Here we have 7 crystals that contain hafnium. Their density, formation energy, density of states near the Fermi level and volume per atom were computed with PBE+D3(BJ), using VASP.

```
crystal            density (g/cm³)  formation energy (eV/atom)  DOS within 0.2 eV of the Fermi level (states/eV per atom)  volume per atom (Å³)
HfTaVSe6 (P3m1)               7.63                     -0.8978                                                        0.5                  21.4
HfVSe4 (P2/m)                 7.04                     -0.9573                                                        0.5                  21.4
Hf2VTe3Se3 (P3m1)             7.64                     -0.8445                                                        0.4                  24.8
SrHfTe6 (Amm2)                7.37                     -0.6473                                                        0.4                  29.1
Hf2TiTe3Se3 (Cm)              7.46                     -1.0138                                                        0.3                  25.3
HfNbSnS6 (P3m1)               5.18                     -1.0837                                                        0.3                  20.7
Hf2Te2SeS (Pm)                7.74                     -1.1558                                                        0.2                  25.9
```

If you compare crystals two at a time, the one with the higher density of states near the Fermi level mostly also has the higher formation energy. Look at HfTaVSe6 and SrHfTe6 to see that the rule is not strict: HfTaVSe6 has a higher density of states near the Fermi level (0.5 states/eV per atom against 0.4 states/eV per atom), but a lower formation energy (-0.8978 eV/atom against -0.6473 eV/atom).